Calculations with PET-MAD-S 1.6 in UPET 0.3.1 gave the mean nearest-neighbour distance, basal-plane lattice thermal conductivity at 300 K and density listed here. The table holds 6 crystals of three elements. Mean atomic mass comes from the formula alone. No calculation is needed.

| crystal | structure | mean nearest-neighbour distance (Å) | basal-plane lattice thermal conductivity at 300 K (W/(m K)) | density (g/cm³) | mean atomic mass (u) |
|---|---|---|---|---|---|
| MgZnO2 | P4/mmm | 2.118 | 19.4 | 5.3 | 30 |
| Zn3SeS2 | I-4m2 | 2.361 | 19.9 | 4.6 | 57 |
| GaBAs2 | P-4m2 | 2.215 | 69.2 | 5.3 | 58 |
| Zn2TeSe | P-4m2 | 2.523 | 15.9 | 5.5 | 84 |
| KYTe2 | R-3m | 3.208 | 3.7 | 4.5 | 96 |
| TlBiS2 | R-3m | 2.939 | 1.1 | 7.2 | 119 |

- The basal-plane lattice thermal conductivity at 300 K ranges from 1.1 W/(m K) for TlBiS2 to 69.2 W/(m K) for GaBAs2.
- Sort the crystals by basal-plane lattice thermal conductivity at 300 K. The mean atomic mass then mostly falls along the list. So a higher basal-plane lattice thermal conductivity at 300 K tends to go with a lower mean atomic mass.
- The tendency does not hold for GaBAs2 and MgZnO2. The basal-plane lattice thermal conductivity at 300 K is 69.2 W/(m K) for GaBAs2 and 19.4 W/(m K) for MgZnO2. The mean atomic mass is 58 u for GaBAs2 and 30 u for MgZnO2, so higher for GaBAs2.